**Computed change in volume per atom and distance to the site's neighbours of point defects in crystals that contain silicon**

The following table summarizes calculated change in volume per atom and distance to the site's neighbours for 9 point defects in crystals that contain silicon. The calculations employed r2SCAN as implemented in GPAW 26.7.0.

| crystal | crystal structure | defect | change in volume (%) | mean distance to neighbours (Å) |
|---|---|---|---|---|
| Ba2SiTe4 | P2_1/m | La-doped, cell of 28 atoms | -2.008 | 3.39 |
| Si7Ge | P-4m2 | Co-doped, cell of 32 atoms | -1.002 | 2.25 |
| PdPt3Si2Ge2 | Pm | 25% Al | -0.857 | 2.66 |
| SiGe5C6 | P31m | 6.67% Al | 0.161 | 2.00 |
| SiGe7 | P3m1 | 14.3% Ga | 0.456 | 2.47 |
| SnSiO4 | Cmmm | Sb-doped, cell of 24 atoms | 1.858 | 2.07 |
| MoSi | P2_13 | 25% Bi | 11.398 | 2.97 |
| TaSi5C6 | P3m1 | 16.7% P | 14.005 | 2.41 |
| SiC | P6_3mc | 25% As | 18.284 | 2.33 |

Among the crystals considered, SiC with 25% As has the largest change in volume per atom (18.284 %), while La-doped Ba2SiTe4 has the smallest (-2.008 %). No consistent trend connects the distance to the site's neighbours with the change in volume per atom in the present data. Separating the 3 crystals that contain carbon from the rest gives mean change in volume per atom values of 10.817 % and 1.641 %, respectively.